This table holds the Debye temperature, Poisson's ratio and Young's modulus of 15 crystals of space group Cm that contain arsenic, calculated with GFN1-xTB in tblite 0.8.0.

| crystal | elastic Debye temperature (K) | Poisson's ratio | Young's modulus (GPa) |
|---|---|---|---|
| Al6GaAs6N | 328.2 | 0.31 | 77.0 |
| Al4As3P | 351.7 | 0.31 | 79.1 |
| Al3Ga3SbAs3P2 | 306.2 | 0.30 | 75.1 |
| AlGa3SbAs3 | 264.9 | 0.30 | 68.7 |
| AlGa2In2AsP4 | 319.0 | 0.30 | 82.6 |
| Al2Ga4SbAs3P2 | 300.1 | 0.30 | 76.0 |
| Ga4In2As3P3 | 293.6 | 0.30 | 80.5 |
| Al5Ga3As4P4 | 304.1 | 0.30 | 60.4 |
| AlGa3In2AsP5 | 329.9 | 0.30 | 86.0 |
| Al3Ga3As5P | 313.9 | 0.29 | 78.6 |
| Al5As2P3 | 410.9 | 0.29 | 89.0 |
| Ga5SbAs3P | 280.6 | 0.28 | 76.1 |
| Al5GaAs2P4 | 403.6 | 0.28 | 90.0 |
| Al8AsP7 | 461.0 | 0.28 | 93.5 |
| AlGa4As3P2 | 321.3 | 0.27 | 82.8 |

I get the highest Young's modulus for Al8AsP7, at 93.5 GPa, and the lowest Young's modulus for Al5Ga3As4P4, at 60.4 GPa. Sorting by Debye temperature roughly sorts by Young's modulus too, since higher Debye temperatures tend to come with higher Young's moduli. An exception is Al6GaAs6N: its Debye temperature is higher than that of Ga4In2As3P3 (328.2 K against 293.6 K), yet its Young's modulus is lower (77.0 GPa against 80.5 GPa). Taking only the 12 crystals that contain gallium, I get a mean Young's modulus of 77.8 GPa, against 87.2 GPa for all other entries. Al2Ga4SbAs3P2 and Al5Ga3As4P4 have nearly the same Debye temperature (300.1 K and 304.1 K) but clearly different Young's moduli: 76.0 GPa and 60.4 GPa. Calculations of this kind leave open whether all these crystals can be made. Some of them exist only on paper.